## A table of lattice parameter b, lattice parameter a and density of states near the Fermi level for crystals of space group Cmmm that contain carbon

Calculations with PBE in CP2K supply the lattice parameter b, lattice parameter a and density of states near the Fermi level of 8 crystals of space group Cmmm that contain carbon, which the following table sets side by side. The formula alone fixes the mean atomic mass, so this column is not a computed result.

```
crystal    mean atomic mass (u)   b (Å)  a (Å)  DOS within 0.2 eV of the Fermi level (states/eV per atom)
Hf4CN3                     96.0  9.1047   6.44                                                      0.251
Ta3NbC4                    85.5  8.9176   6.31                                                      0.320
TiTa2NbC4                  68.8  8.8857   6.28                                                      0.332
Ta3AlC4                    77.2  8.8425   6.23                                                      0.269
Ti4CN3                     30.7  8.5490   6.05                                                      0.375
Nb4CN3                     53.2  8.9114   6.31                                                      0.410
Zr4CN3                     52.4  9.2798   6.57                                                      0.286
TiTa3C4                    79.8  8.8542   6.26                                                      0.314
```

The largest lattice parameter a belongs to Zr4CN3 (6.57 Å) and the smallest to Ti4CN3 (6.05 Å). Where the lattice parameter b is larger, the lattice parameter a tends to be larger too. On average, the lattice parameter a comes to 6.20 Å for the 3 crystals that contain titanium and to 6.37 Å for the rest.